The table gives the mean nearest-neighbour distance, Young's modulus, transverse speed of sound and bulk modulus calculated for 9 crystals of space group Imma. The calculations were performed with SevenNet at the SevenNet-l3i5 level.

```
crystal,mean nearest-neighbour distance (Å),Young's modulus (GPa),transverse speed of sound (km/s),bulk modulus (GPa)
Sn3PbSeS3,2.948,59,1.957,53
BaSrCl2F2,2.767,44,2.028,40
NaSnS2,2.721,60,2.497,44
CoRh,2.577,223,2.830,182
MgGaInO4,2.047,161,3.383,143
ZnAlInO4,1.993,188,3.592,160
CaZrO3,2.162,205,4.276,153
ScAlO3,1.931,212,4.431,199
TiVC2,2.112,392,5.445,253
```

Of all entries, TiVC2 shows the highest Young's modulus (392 GPa) and BaSrCl2F2 the lowest (44 GPa). A higher Young's modulus is generally accompanied by a higher bulk modulus, although the trend is not strict. This tendency does not hold for NaSnS2 and Sn3PbSeS3. Although NaSnS2 has the higher Young's modulus of the two (60 GPa against 59 GPa), its bulk modulus, 44 GPa, is lower than that of Sn3PbSeS3, 53 GPa.